The following table collects ionisation energy and mean nearest-neighbour distance for 15 films with (11-20) faces that contain nitrogen. These are calculated values, obtained with r2SCAN using the unnamed code.

```
crystal            crystal structure                     film  ionisation energy (eV)  mean nearest-neighbour distance (Å)
GaAlN2(11-20)                   P3m1                    7.9 Å                    5.86                                1.855
MgCN2(11-20)                P6_3/mmc                    6.5 Å                    5.67                                1.439
AlBN2(11-20)                     R3m                    8.5 Å                    5.19                                1.590
Al4PN3(11-20)                   P3m1                    6.5 Å                    5.02                                1.880
MgSiN2(11-20)                   P3m1                    9.3 Å                    4.82                                1.760
AlInSbN(11-20)                  P3m1                    7.7 Å                    4.81                                2.098
GaInSbN(11-20)                   R3m                    5.8 Å                    4.76                                2.132
AlGaPN(11-20)                    R3m                    5.1 Å                    4.63                                1.915
ScAl6In2N9(11-20)                  –  10 Å, Sc at the surface                    4.60                                1.897
ZrZnN2(11-20)                   P3m1                    6.5 Å                    4.54                                1.943
MgZn2N2(11-20)                 P-3m1                    9.9 Å                    4.52                                1.932
ZnMoN2(11-20)               P6_3/mmc                    7.2 Å                    3.97                                1.921
Sc2AlInN4(11-20)                R-3m                    4.7 Å                    3.90                                2.043
YScInN3(11-20)                  P3m1                    8.4 Å                    3.60                                2.191
ZrMoN2(11-20)                  P-6m2                    4.5 Å                    3.44                                2.063
```

The mean nearest-neighbour distance and the ionisation energy tend to move in opposite directions: where the mean nearest-neighbour distance is larger, the ionisation energy is mostly lower. AlInSbN(11-20) and ZnMoN2(11-20) are one example that goes against this tendency. AlInSbN(11-20) has the larger mean nearest-neighbour distance (2.098 Å against 1.921 Å), but its ionisation energy is higher: 4.81 eV against 3.97 eV.

Of all the crystals listed, GaAlN2(11-20) has the highest ionisation energy, at 5.86 eV. The lowest ionisation energy belongs to ZrMoN2(11-20), at 3.44 eV. The mean ionisation energy is 4.03 eV for the 3 crystals that contain scandium, and 4.77 eV for those that do not.